Calculated elastic constant C44, Poisson's ratio and elastic constant C11 for crystals of three elements

For 8 crystals of three elements, the elastic constant C44, Poisson's ratio and elastic constant C11 were calculated with SevenNet-l3i5+D3(BJ), using SevenNet, and are collected in the following table.

```
crystal                C44 (GPa)  Poisson's ratio  C11 (GPa)
SiSbTe3 (R-3)               18.0             0.28      55.65
ScInO3 (R3c)                68.8             0.33     275.05
BaZrO3 (I4/mcm)             41.0             0.30     248.57
ZrPbBr6 (P312)               3.0             0.34      18.45
Mg4ZnO5 (R-3m)              84.4             0.24     292.61
NbRhPb (half-Heusler)        2.7             0.47     178.86
Na3LiS4 (P-3m1)             10.8             0.33      55.92
In2AsP (P-4m2)              32.4             0.30     101.27
```

The elastic constant C44 and the elastic constant C11 broadly rise together: the crystals with a higher elastic constant C44 mostly have a higher elastic constant C11. Against this tendency, SiSbTe3 has a higher elastic constant C44 than NbRhPb (18.0 GPa against 2.7 GPa) and still a lower elastic constant C11 (55.65 GPa against 178.86 GPa). The highest elastic constant C44 in the table is found for Mg4ZnO5 (84.4 GPa), and the lowest for NbRhPb (2.7 GPa).